For 13 crystals that contain barium, the table gives the minimum direct gaps that FLEUR yields at the PBEsol level. We take the crystal structures as relaxed with HSE06 and do not relax them again. The formula alone fixes the mean atomic mass, so the calculations do not affect it.

\begin{tabular}{lrr}
\hline
crystal & mean atomic mass (u) & minimum direct gap (eV) \\
\hline
BaSrO2 (P-3m1) & 64.2 & 2.764 \\
Ba4MgO5 (I4/m) & 65.4 & 2.282 \\
Ba4CaO5 (I4/m) & 66.9 & 2.107 \\
Ba4SrO5 (I4/m) & 71.7 & 2.059 \\
Ba2NbGaO6 (P4/mmm) & 53.3 & 1.255 \\
Ba2ZrO4 (I4/mmm) & 61.4 & 3.184 \\
Ba4CdO5 (I4/m) & 74.2 & 2.079 \\
Ba2YTaO6 (C2/m) & 64.1 & 3.566 \\
BaSr3O4 (Pm-3m) & 58.0 & 2.380 \\
BaSnO3 (R-3) & 60.8 & 3.232 \\
Ba4PbO5 (I4/m) & 83.7 & 2.526 \\
BaO (NiAs type) & 76.7 & 2.462 \\
BaNbNO2 (P4mm) & 55.2 & 1.764 \\
\hline
\end{tabular}

Across the table, the mean atomic mass gives no clear guide to the minimum direct gap.